Computed values for crystals of two elements: elastic constant C44, density of states near the Fermi level, volume per atom and elastic constant C11

Here we have 13 crystals of two elements. For each one the table gives the elastic constant C44, density of states near the Fermi level, volume per atom and elastic constant C11. These are calculated values, from PBE runs in Quantum ESPRESSO.

| crystal | structure | C44 (GPa) | DOS within 0.2 eV of the Fermi level (states/eV per atom) | volume per atom (Å³) | C11 (GPa) |
|---|---|---|---|---|---|
| Sr2N | R-3m | 2.3 | 0.33 | 29.856 | 71 |
| CaHg | CsCl type | 26.0 | 0.59 | 27.368 | 54 |
| YHg | CsCl type | 35.5 | 1.05 | 25.878 | 90 |
| ScS | rock salt | 33.4 | 0.55 | 17.752 | 237 |
| MnS | rock salt | 39.6 | 0.50 | 16.654 | 111 |
| AgMo3 | P4/mmm | 93.1 | 0.99 | 16.336 | 223 |
| ZnAg | CsCl type | 56.0 | 0.25 | 16.070 | 100 |
| MgRh | CsCl type | 73.9 | 0.63 | 15.187 | 171 |
| TaSi2 | P6_422 | 135.7 | 0.36 | 14.659 | 356 |
| VAl | P4/mmm | 121.6 | 0.72 | 14.271 | 309 |
| LiCu | CsCl type | 44.0 | 0.31 | 12.755 | 43 |
| HfC | rock salt | 172.3 | 0.14 | 12.587 | 510 |
| CoCu | P4/nmm | 104.9 | 0.86 | 11.425 | 274 |

A rough rule holds in this set. A higher elastic constant C44 tends to come with a smaller volume per atom. Treat it as a tendency only. Not every pair follows the trend. For AgMo3 the elastic constant C44 is 93.1 GPa and the volume per atom is 16.336 Å³. For LiCu they are 44.0 GPa and 12.755 Å³. So AgMo3 has the higher elastic constant C44, but its volume per atom is larger. For HfC the elastic constant C44 is 172.3 GPa. No crystal in the table goes above that. For Sr2N it is 2.3 GPa, and none goes below.